Table of elastic constant C44 and volume per atom for crystals of space group R3c

The following table gives the elastic constant C44 and volume per atom of 9 crystals of space group R3c. The values are results of PBEsol calculations carried out in VASP.

| crystal | C44 (GPa) | volume per atom (Å³) |
|---|---|---|
| AlInSe3 | 23.9 | 22.67 |
| CsGeF3 | 4.2 | 20.86 |
| AlGaS3 | 36.5 | 17.49 |
| AgNO3 | 11.1 | 12.70 |
| RuBiO3 | 87.7 | 11.79 |
| CdTiO3 | 55.0 | 11.24 |
| AlInO3 | 93.6 | 10.21 |
| LiOsO3 | 116.9 | 9.74 |
| CuSiO3 | 60.2 | 8.43 |

AlInSe3 shows the largest volume per atom in the table (22.67 Å³), CuSiO3 the smallest (8.43 Å³). Sorting the table by volume per atom shows the elastic constant C44 decreasing for the most part. AlInO3 and CuSiO3 do not fit the pattern. With 10.21 Å³, AlInO3 has a larger volume per atom than CuSiO3 with 8.43 Å³, yet the elastic constant C44 of AlInO3 (93.6 GPa) is higher than that of CuSiO3 (60.2 GPa).